Young's modulus, volume per atom and effective hole mass across crystals of four elements

Here are 10 crystals of four elements with their Young's modulus, volume per atom and effective hole mass. The values come from PBEsol calculations run in VASP. Not all of these crystals are necessarily makeable, and these calculations can't settle that. Some exist only on paper.

```
crystal               Young's modulus (GPa)  volume per atom (Å³)  hole mass (mₑ)
MgAl4HgO8 (F-43m)                     192.7                 10.24             0.9
MgGaInO4 (Imma)                       176.0                 11.64             1.3
ZnSiAsP (I2_12_12_1)                  123.5                 20.00             0.2
NaHfCuN2 (P-4m2)                      100.3                 15.17             1.4
Al5Sb3AsP (Cm)                         84.5                 25.98             0.3
PtSn3SeS7 (R3m)                        67.8                 22.99             0.9
MgZn2CdSe4 (P3m1)                      52.4                 24.78             0.3
ZnCd3Te2S2 (Cmm2)                      47.6                 27.66             0.2
MgMnCd2S4 (Pm)                         45.8                 23.23             0.5
NaGa2AgTe4 (I-4)                       20.6                 31.68             0.2
```

Crystals with a larger volume per atom mostly have a lower Young's modulus, though not in every case. This does not hold for Al5Sb3AsP and MgMnCd2S4, though: the volume per atom of Al5Sb3AsP is larger (25.98 Å³ compared with 23.23 Å³), yet its Young's modulus is higher than that of MgMnCd2S4 (84.5 GPa compared with 45.8 GPa). Mean Young's modulus: 48.6 GPa for the 3 crystals that contain cadmium, 109.3 GPa for all others.